### Calculated volume per atom and density of crystals of space group Amm2

The values in the table were not taken from experiment but calculated with SevenNet-l3i5 in SevenNet: they gave the volume per atom and density of 7 crystals of space group Amm2. The mean atomic mass in the table was not a result of the calculations but followed directly from the formula.

| crystal | mean atomic mass (u) | volume per atom (Å³) | density (g/cm³) |
|---|---|---|---|
| CoPtB2 | 68.9 | 9.52 | 12.0 |
| HfTiSn2O6 | 56.0 | 13.98 | 6.6 |
| IrMoO5 | 52.6 | 13.38 | 6.5 |
| TiWO5 | 44.5 | 13.42 | 5.5 |
| Nb6PbO16 | 44.4 | 13.57 | 5.4 |
| AlGa3P4 | 45.0 | 20.81 | 3.6 |
| KNa2S3 | 30.2 | 25.86 | 1.9 |

Crystals with a higher density mostly had a smaller volume per atom, though the tendency was not strict. One exception was HfTiSn2O6. Its density of 6.6 g/cm³ was higher than the 5.5 g/cm³ of TiWO5, but its volume per atom of 13.98 Å³ was larger than the 13.42 Å³ of TiWO5. For HfTiSn2O6 the volume per atom was larger than for TiWO5, but the density was still higher. The mean atomic mass explained this: 56.0 u for HfTiSn2O6, 44.5 u for TiWO5. With density equal to mean atomic mass over volume per atom, the heavier atoms gave HfTiSn2O6 the higher value. Of all entries, KNa2S3 had the largest volume per atom (25.86 Å³) and CoPtB2 the smallest volume per atom (9.52 Å³). The 4 crystals that contain oxygen had a mean volume per atom of 13.59 Å³, against 18.73 Å³ for the rest.